### Crystals that contain oxygen and their computed band gap, effective hole mass and effective electron mass

The values of band gap, effective hole mass and effective electron mass below were calculated, not measured. They cover 11 crystals that contain oxygen and were obtained with LDA in GPAW. The crystal structures were relaxed beforehand with r2SCAN. No calculation was needed for the mean atomic mass. The formula gives it.

```
crystal        structure  mean atomic mass (u)  band gap (eV)  hole mass (mₑ)  electron mass (mₑ)
CaHgSO            P6_3mc                  72.2          0.674             0.3               0.154
MgZnCd2O4             P1                  47.3          0.486             0.4               0.130
ZrTiPb2O6         P4/mmm                  64.9          2.156             0.4               0.271
Hf2TiSnPb4O12       I4mm                  77.2          2.314             0.6               0.309
YGaO3           P6_3/mmc                  41.3          2.527             1.2               0.347
SiGe3O8             P2/m                  31.2          2.056             1.3               0.302
GaBiO3            I4/mcm                  65.3          1.262             1.5               0.234
HfSi3O8             P3m1                  32.6          4.433             1.6               0.682
ZrSi2GeO8            P-1                  29.0          2.474             1.6               0.571
Si3SnO8             P3m1                  27.6          3.152             2.1               0.790
Na6SbAsO8            P23                  28.9          2.562             4.0               0.425
```

- Crystals with a larger effective electron mass mostly have a larger band gap as well.
- One exception involves SiGe3O8 and ZrTiPb2O6. Of the two, SiGe3O8 has the larger effective electron mass, 0.302 mₑ to 0.271 mₑ. Its band gap, at 2.056 eV, is smaller than the 2.156 eV of ZrTiPb2O6.
- The largest effective electron mass belongs to Si3SnO8. The smallest belongs to MgZnCd2O4.
- The mean effective electron mass is 0.586 mₑ among the 4 crystals that contain silicon. It is 0.267 mₑ among the others.